Band gaps in crystals that contain oxygen

The following table contains calculated band gaps for 10 crystals that contain oxygen. The calculations used r2SCAN+rVV10 as implemented in VASP. Before these calculations, the structures had been relaxed with PBEsol. Values of the mean atomic mass were not calculated but follow from the composition stated in the formula.

| crystal | band gap (eV) | mean atomic mass (u) |
|---|---|---|
| ZrHfO4 (P2_1/c) | 4.3 | 55.62 |
| In2O3 (R-3c) | 1.8 | 55.53 |
| YIn3O6 (R3) | 2.6 | 52.94 |
| TaNbO5 (Cmcm) | 1.8 | 50.55 |
| MgCdSn2O6 (R3) | 2.4 | 47.01 |
| TiFe2BiO6 (R3) | 0.0 | 46.45 |
| RbNaO (P4/nmm) | 1.3 | 41.49 |
| Ca2Zn2S3O (Pmm2) | 2.2 | 40.39 |
| CaTi2SnO6 (Pmm2) | 2.1 | 35.05 |
| Na2CaV4O12 (P4/nbm) | 3.1 | 25.36 |

The values show no systematic dependence of the band gap on the mean atomic mass. Although their mean atomic mass is almost equal, 55.62 u for ZrHfO4 and 55.53 u for In2O3, the two differ clearly in band gap: 4.3 eV against 1.8 eV.